# Band gap, formation energy and maximum zone-centre phonon frequency without LO shift for a set of crystals that contain magnesium

This table contains 13 crystals that contain magnesium. Their band gap, formation energy and maximum zone-centre phonon frequency without LO shift were computed with LDA in SIESTA 5.4.2.

| crystal | structure | band gap (eV) | formation energy (eV/atom) | max. phonon at Γ, no LO shift (cm⁻¹) |
|---|---|---|---|---|
| Mg3SbH3 | Pm-3m | 1.3 | 0.142 | 576.59 |
| MgSnPb | Fmmm | 0.0 | −0.054 | 301.90 |
| Mg2Bi | I4/mmm | 0.0 | −0.074 | 215.64 |
| MgHg2AsP | P3m1 | 0.0 | −0.109 | 210.26 |
| Mg3PH3 | Pm-3m | 2.1 | −0.226 | 628.71 |
| MgZnSbI | P3m1 | 0.0 | −0.296 | 315.78 |
| MgZnAsI | P3m1 | 0.5 | −0.480 | 356.74 |
| MgHgTeSe | R3m | 0.3 | −0.624 | 293.58 |
| Mg3H3N | Pm-3m | 3.3 | −0.710 | 1042.20 |
| Mg2PBr | R3m | 0.3 | −0.845 | 403.46 |
| MgO | P4/nmm | 1.7 | −2.551 | 681.00 |
| MgHf2ZnO6 | R3 | 4.7 | −3.405 | 681.52 |
| MgF2 | rutile | 6.9 | −3.875 | 522.24 |

- In most cases, the band gap is larger where the maximum zone-centre phonon frequency without LO shift is higher.
- The tendency is not followed by MgO and MgF2. Although the maximum zone-centre phonon frequency without LO shift of MgO is higher (681.00 cm⁻¹ against 522.24 cm⁻¹), its band gap is smaller than that of MgF2 (1.7 eV against 6.9 eV).
- MgO and MgHf2ZnO6 have nearly the same maximum zone-centre phonon frequency without LO shift (681.00 cm⁻¹ and 681.52 cm⁻¹), but clearly different values of band gap (1.7 eV and 4.7 eV).
- Among the crystals listed, Mg3H3N has the highest maximum zone-centre phonon frequency without LO shift, at 1042.20 cm⁻¹, and MgHg2AsP the lowest, at 210.26 cm⁻¹.